**Mean nearest-neighbour distance and density of crystals of two elements: calculated values**

In the table, calculated values of the mean nearest-neighbour distance and density are given for 12 crystals of two elements. The calculations were performed with VASP 6.6.1 at the r2SCAN level. The mean atomic mass is not a result of the calculations but follows directly from the chemical formula.

```
crystal,mean nearest-neighbour distance (Å),density (g/cm³),mean atomic mass (u)
Cu3Pt (Fm-3m),2.5391,12.71,96.43
ScRu2 (P6_3/mmc),2.6726,8.44,82.37
Sc2O3 (P-3m1),2.1069,4.13,27.58
VS (NiAs type),2.3815,5.19,41.50
MgPb3 (Cu3Au type),3.4371,9.34,161.48
PtSi (rock salt),2.5103,11.71,111.58
Li3N (ReO3 type),1.9328,1.00,8.71
Si7C (Pmm2),2.1370,2.51,26.08
PbSe2 (I4/mcm),2.6525,7.41,121.71
CdCl2 (Pnnm),2.6208,4.07,61.10
Ni3Te4 (C2/m),2.6067,8.01,98.07
GeP2 (Pa-3),2.2517,4.22,44.86
```

The extremes of the mean nearest-neighbour distance are given by MgPb3 with 3.4371 Å at the upper end and by Li3N with 1.9328 Å at the lower end. The mean nearest-neighbour distance and the mean atomic mass are found to rise together in most cases. A departure from this tendency is seen for ScRu2 and PtSi. Although the mean nearest-neighbour distance of ScRu2 (2.6726 Å) is larger than that of PtSi (2.5103 Å), its mean atomic mass is lower, at 82.37 u against 111.58 u.